We list 9 lead-doped crystals in the table below. Each row shows the distance to the site's neighbours, change in volume per atom and substitution energy of one crystal. These values were computed with PET-MAD-S 1.6 in UPET.

\begin{tabular}{lrrrrr}
\hline
crystal & crystal structure & defect & mean distance to neighbours (Å) & change in volume (\%) & substitution energy (eV) \\
\hline
LaSbTe & Cmme & Pb-doped, +0.8\% biaxial strain in the (110) plane, cell of 24 atoms & 3.36 & 0.31 & 0.574 \\
In2Pt8As & P4/mmm & Pb-doped, cell of 44 atoms & 2.89 & 0.64 & 1.351 \\
Ta2Al5Ag & P4/mmm & Pb-doped, cell of 32 atoms & 2.89 & 1.19 & 0.286 \\
InCuSe2 & I-42d & Pb-doped, cell of 32 atoms & 2.85 & 1.61 & 1.139 \\
ScInCu2 & Heusler & Pb-doped, cell of 32 atoms & 2.82 & 0.71 & 0.565 \\
CuSbS2 & Pnma & Pb-doped, cell of 32 atoms & 2.75 & 1.21 & -0.571 \\
SrPtAs & P6\_3/mmc & Pb-doped, cell of 24 atoms & 2.73 & 2.55 & 1.382 \\
TaNbC2 & Pmma & Pb-doped, cell of 32 atoms & 2.39 & 2.23 & 7.132 \\
VAlC2 & R3m & Pb-doped, cell of 28 atoms & 2.24 & 3.27 & 2.885 \\
\hline
\end{tabular}

The table shows a tendency. The distance to the site's neighbours mostly falls as the change in volume per atom grows. Pb-doped Ta2Al5Ag and Pb-doped ScInCu2 go against this tendency. The change in volume per atom of Pb-doped Ta2Al5Ag is larger, at 1.19 % against 0.71 %. Yet its distance to the site's neighbours is larger, at 2.89 Å against 2.82 Å. Pb-doped LaSbTe has the largest distance to the site's neighbours in the table, at 3.36 Å. Pb-doped VAlC2 has the smallest, at 2.24 Å.

All defects here carry no charge. The energies refer to exchanging atoms with the pure elements.